Data set: band gaps of crystals that contain gallium

What follows is a table of band gaps for 15 crystals that contain gallium, computed with the unnamed plane-wave code at the PBEsol level. The column with the mean atomic mass is taken from the formula of each crystal rather than from the calculations. With PBEsol, calculated band gaps tend to come out smaller than the measured values.

| crystal | structure | band gap (eV) | mean atomic mass (u) |
|---|---|---|---|
| GaPt3 | I4/mcm | 0.0 | 163.7 |
| HoGa2 | P6/mmm | 0.0 | 101.5 |
| GaSb | rock salt | 0.0 | 95.7 |
| GaIn3As4 | Amm2 | 0.0 | 89.2 |
| Ga15InAs16 | I-43m | 0.3 | 73.7 |
| GaAs | wurtzite | 0.4 | 72.3 |
| Ga3InN | Pm-3m | 0.0 | 67.6 |
| GaCo | CsCl type | 0.0 | 64.3 |
| Mn3GaC | Pm-3m | 0.0 | 49.3 |
| Ga2S3 | Cc | 1.8 | 47.1 |
| AlGa3P4 | P1 | 1.4 | 45.0 |
| Zn2GaInO5 | P6_3/mmc | 1.2 | 43.9 |
| Na2GaTlF6 | Fm-3m | 3.4 | 43.4 |
| GaO | R-3m | 1.0 | 42.9 |
| GaAlP2 | P-4m2 | 1.5 | 39.7 |

Across the table, crystals with a larger band gap tend to have a lower mean atomic mass, although the trend is not strict. Set against Mn3GaC, Ga15InAs16 breaks the pattern: with 0.3 eV its band gap is larger than the 0.0 eV of Mn3GaC, but with 73.7 u its mean atomic mass is higher than the 49.3 u of Mn3GaC.